**Ionisation energy and band gap of films with (11-20) faces from calculation**

The following table summarizes the ionisation energy and band gap calculated for 7 films with (11-20) faces, where every calculation used HSE06 in the unnamed code. Structural relaxation preceded these calculations and was done with r2SCAN.

```
crystal             crystal structure    film  ionisation energy (eV)  band gap (eV)
MnNiF6(11-20)                     R-3   4.9 Å                     9.9          2.238
GaAlN2(11-20)                     R3m   7.8 Å                     6.3          3.138
AlGa2In2Sb5(11-20)                R3m   4.5 Å                     5.3          1.704
NaCoO2(11-20)                    R-3m   5.8 Å                     4.9          2.637
SnPbSe2(11-20)                   R-3m   8.7 Å                     4.9          1.438
ScInN2(11-20)                    R-3m  14.8 Å                     4.6          1.458
SrCaCu2P2(11-20)                P-3m1   8.0 Å                     3.7          1.344
```

The ionisation energy ranges from 3.7 eV for SrCaCu2P2(11-20) to 9.9 eV for MnNiF6(11-20). A higher ionisation energy is mostly found in crystals whose band gap is also larger. Not all pairs follow the trend. For NaCoO2(11-20), the band gap is larger than for AlGa2In2Sb5(11-20) (2.637 eV against 1.704 eV), while the ionisation energy of NaCoO2(11-20) (4.9 eV) is lower than that of AlGa2In2Sb5(11-20) (5.3 eV).